Below are calculated minimum direct gaps for 8 crystals of space group C2/m that contain sulfur. Method: HSE06, program: VASP 6.6.1. These runs start from structures that r2SCAN had already relaxed. Mean atomic mass comes from the formula alone, not from the calculations.

| crystal | mean atomic mass (u) | minimum direct gap (eV) |
|---|---|---|
| Li2ScAsS4 | 33 | 2.6 |
| NbCuS3 | 51 | 0.9 |
| Ge8Se5S3 | 67 | 0.2 |
| Li2ScBiS4 | 50 | 2.8 |
| Li2YScS4 | 34 | 2.9 |
| HfTiPt2S8 | 73 | 1.6 |
| Li2ScSbS4 | 39 | 2.2 |
| Pb10SeS9 | 122 | 0.9 |

Li2YScS4 has the largest minimum direct gap in the table at 2.9 eV, and Ge8Se5S3 the smallest at 0.2 eV. Mean atomic mass and minimum direct gap tend to move in opposite directions here. The crystals with a higher mean atomic mass mostly show a smaller minimum direct gap.

This does not hold for HfTiPt2S8 and NbCuS3, though: the mean atomic mass of HfTiPt2S8 is higher (73 u compared with 51 u), yet its minimum direct gap is larger than that of NbCuS3 (1.6 eV compared with 0.9 eV). Splitting the table: 4 crystals contain scandium, and their mean minimum direct gap is 2.6 eV, against 0.9 eV for the remaining ones.